This table reports calculated electron affinity, minimum direct gap and ionisation energy for 9 sheets that contain gallium. The calculations used PBEsol+D3(BJ) in GPAW. Geometries were taken from a prior relaxation with PBE+D3(BJ).

| crystal | form | electron affinity (eV) | minimum direct gap (eV) | ionisation energy (eV) |
|---|---|---|---|---|
| GaTeCl | single layer | 3.947 | 2.458 | 6.3 |
| GaIn3Se3S | single layer | 4.452 | 1.706 | 6.1 |
| Ga2SeS | 2 layers | 4.049 | 1.736 | 5.7 |
| GaSe | single layer | 3.642 | 2.099 | 5.7 |
| Ga4TeSe3 | 2 layers | 4.062 | 1.258 | 5.2 |
| Ga3Te2Se | single layer | 3.654 | 1.570 | 5.2 |
| GaInSe2 | 4 layers | 4.540 | 0.688 | 5.1 |
| GaCuBr4 | 2 layers | 4.659 | 0.258 | 4.9 |
| GaTe | 2 layers | 3.871 | 1.284 | 4.7 |

Among the entries, the highest ionisation energy belongs to GaTeCl, at 6.3 eV, and the lowest to GaTe, at 4.7 eV. Across the table, ionisation energy and minimum direct gap tend to increase together: crystals with a higher ionisation energy mostly have a larger minimum direct gap. The tendency does not hold for GaInSe2 relative to GaTe: with 5.1 eV against 4.7 eV, GaInSe2 has the higher ionisation energy, but its minimum direct gap of 0.688 eV is smaller than that of GaTe, 1.284 eV.